# Computed electron affinity and minimum direct gap for films that contain oxygen

We tabulate the electron affinity and minimum direct gap for 13 films that contain oxygen. Every entry was calculated. The method is LDA, and the program is SIESTA 5.4.2. The structures used here come from a relaxation with PBE.

| crystal | crystal structure | film | electron affinity (eV) | minimum direct gap (eV) |
|---|---|---|---|---|
| HfO2(100) | P4_2/nmc | 3.6 Å | 2.66 | 3.9 |
| LiTaO3(11-20) | R3c | 10.4 Å | 3.59 | 3.3 |
| SrMoO4(001) | I4_1/a | 9.1 Å | 3.68 | 3.5 |
| ZrO2(100) | Pca2_1 | 8.0 Å | 3.79 | 3.5 |
| YNbO4(001) | P2/c | 8.0 Å | 3.90 | 3.5 |
| Si2N2O(010) | Cmc2_1 | 11.1 Å | 3.92 | 3.0 |
| Ta2O5(010) | Pmmn | 6.6 Å | 4.07 | 2.8 |
| TaNbO5(010) | P2_1/m | 3.9 Å | 4.28 | 2.6 |
| Y2Al2SO5(11-20) | – | 11 Å, S at the surface | 4.35 | 3.1 |
| Ag2SO4(001) | Fddd | 12.3 Å | 5.19 | 1.3 |
| SnSiO4(100) | P-42_1m | 4.5 Å | 5.75 | 2.4 |
| In2Ge2O7(110) | C2/m | 5.3 Å | 6.24 | 1.4 |
| Li2NbBiO6(11-20) | R-3 | 7.9 Å | 6.46 | 0.8 |

Of all crystals here, HfO2(100) has the largest minimum direct gap. Its value is 3.9 eV. The smallest minimum direct gap is that of Li2NbBiO6(11-20), at 0.8 eV. Crystals with a larger electron affinity mostly have a smaller minimum direct gap. This is a tendency, not a strict rule. An exception: ZrO2(100) has an electron affinity of 3.79 eV, above the 3.59 eV of LiTaO3(11-20). Its minimum direct gap, 3.5 eV, is larger than the 3.3 eV of LiTaO3(11-20).